Using VASP at the r2SCAN level, we have calculated the band gaps of 10 crystals that contain barium, and the table below sets them side by side. Before these calculations were made, the crystal structures had been relaxed with a different method, PBE. The mean atomic mass listed in the table follows from the formula of each crystal and does not depend on the calculations. Whether all of these crystals can be made is not something calculations of this kind reveal, and some exist only on paper.

```json
[
  {"crystal": "BaRu2Bi2", "structure": "I4/mmm", "mean atomic mass (u)": 151.49, "band gap (eV)": 0.0},
  {"crystal": "BaCd2P2", "structure": "P-3m1", "mean atomic mass (u)": 84.82, "band gap (eV)": 1.1},
  {"crystal": "BaPbO3", "structure": "Imma", "mean atomic mass (u)": 78.51, "band gap (eV)": 0.3},
  {"crystal": "Ba2HfO4", "structure": "I4/mmm", "mean atomic mass (u)": 73.88, "band gap (eV)": 3.8},
  {"crystal": "Ba2Sn3PbO9", "structure": "P4/mmm", "mean atomic mass (u)": 65.47, "band gap (eV)": 1.4},
  {"crystal": "Ba2RuSnO6", "structure": "P4/mmm", "mean atomic mass (u)": 59.04, "band gap (eV)": 0.0},
  {"crystal": "Ba2TiVS6", "structure": "P-3m1", "mean atomic mass (u)": 56.58, "band gap (eV)": 0.0},
  {"crystal": "Ba2NbRuO6", "structure": "P4/mmm", "mean atomic mass (u)": 56.46, "band gap (eV)": 0.0},
  {"crystal": "Ba2CaMoO6", "structure": "Fm-3m", "mean atomic mass (u)": 50.67, "band gap (eV)": 2.4},
  {"crystal": "BaBeS4", "structure": "P2_1/c", "mean atomic mass (u)": 45.76, "band gap (eV)": 1.1}
]
```

For these crystals, knowing the band gap tells us little about the mean atomic mass, since the two are not clearly related here.